Listed below are 13 crystals that contain lanthanum together with their formation energy, minimum optical phonon frequency and shear modulus. The values come from PET-MAD-S 1.6 calculations performed in UPET 0.3.1.

| crystal | formation energy (eV/atom) | min. optical phonon at Γ (cm⁻¹) | shear modulus (GPa) |
|---|---|---|---|
| LaB6 (Pm-3m) | -0.61 | 129 | 90.97 |
| LaAl8Cu4 (I4/mmm) | -0.33 | 93 | 56.48 |
| LaYP2 (P4/mmm) | -1.80 | 101 | 53.89 |
| La4SbP3 (Pm-3m) | -1.67 | 67 | 42.77 |
| LaPt2SiGe (Pmm2) | -1.10 | 49 | 38.62 |
| La3Pt3As4 (I-43d) | -1.25 | 48 | 38.43 |
| CaLaCd4 (F-43m) | -0.38 | 69 | 36.82 |
| LaGaRu (P4/nmm) | -0.60 | 71 | 27.49 |
| SrLa2P2Cl2 (Cc) | -2.07 | 52 | 21.27 |
| La2Ga4Pd3Ir (P4mm) | -0.88 | 33 | 16.06 |
| BaLaAg10 (Pmmm) | -0.09 | 39 | 15.31 |
| LaPb2PS6 (C2/m) | -0.75 | 14 | 11.98 |
| NaCaLaCl6 (P312) | -2.57 | 38 | 11.64 |

Crystals with a higher shear modulus tend to have a higher minimum optical phonon frequency as well, although the trend is not without exceptions. A case that does not fit is the comparison of LaPt2SiGe (shear modulus 38.62 GPa, minimum optical phonon frequency 49 cm⁻¹) with LaGaRu (shear modulus 27.49 GPa, minimum optical phonon frequency 71 cm⁻¹), where the higher shear modulus is accompanied by a lower minimum optical phonon frequency. Among the crystals listed, LaB6 has the highest shear modulus, at 90.97 GPa, while NaCaLaCl6 has the lowest, at 11.64 GPa.